For 11 crystals of space group R3m, the formation energy, elastic constant C12 and elastic constant C44 were calculated with SevenNet-0 in SevenNet. The results are given in the following table.

| crystal | formation energy (eV/atom) | C12 (GPa) | C44 (GPa) |
|---|---|---|---|
| GaIn6N7 | 0.00 | 83 | 44.06 |
| Al3In5P8 | -0.35 | 47 | 25.34 |
| Mg2Cu2CO | -0.08 | 79 | 23.07 |
| NbSi6C7 | -0.22 | 137 | 82.84 |
| ZnGeN2 | -0.08 | 116 | 58.18 |
| Sc2Al3In2N7 | -0.90 | 149 | 95.28 |
| MgSnAs2 | -0.29 | 36 | 9.32 |
| Hf2PC | -0.56 | 94 | 11.02 |
| Ga2In3P5 | -0.27 | 42 | 24.49 |
| Na2Li2SeS | -1.12 | 21 | 14.62 |
| Zr2Hf2NbN5 | -1.60 | 214 | 123.10 |

The data indicate that elastic constant C12 and elastic constant C44 tend to increase together. A higher elastic constant C12 is mostly accompanied by a higher elastic constant C44. This does not hold for Hf2PC and Al3In5P8. The elastic constant C12 is 94 GPa for Hf2PC and 47 GPa for Al3In5P8, whereas the elastic constant C44 is 11.02 GPa for Hf2PC and 25.34 GPa for Al3In5P8, so that the elastic constant C44 of Hf2PC is lower. At 123.10 GPa, the elastic constant C44 of Zr2Hf2NbN5 is the highest in this set. That of MgSnAs2, at 9.32 GPa, is the lowest.